### Calculated refractive index, effective electron mass and birefringence for crystals of three elements

The table lists the refractive index, effective electron mass and birefringence of 6 crystals of three elements. I calculated all values with LDA in Quantum ESPRESSO. Before these calculations, I relaxed the crystal structures with PBEsol.

```
crystal   structure  long-wavelength refractive index  electron mass (mₑ)  birefringence, extraordinary less ordinary index
CaBe2N2       P-3m1                              2.39               0.629                                              0.15
MgBe2N2       P-3m1                              2.16               0.588                                              0.08
Cs3BrCl2      P-6m2                              1.62               0.387                                              0.04
Rb2SiF6       Fm-3m                              1.40               0.522                                              0.00
Cs2SiF6       Fm-3m                              1.44               0.494                                              0.00
CaClF        P4/nmm                              1.78               0.625                                             −0.03
```

Where the effective electron mass is larger, the refractive index is mostly higher too. The tendency does not hold for Rb2SiF6 and Cs3BrCl2. With 0.522 mₑ against 0.387 mₑ, Rb2SiF6 has the larger effective electron mass, but its refractive index, 1.40, is lower than that of Cs3BrCl2, 1.62. CaBe2N2 and CaClF have nearly the same effective electron mass (0.629 mₑ and 0.625 mₑ) but clearly different values of the refractive index (2.39 and 1.78).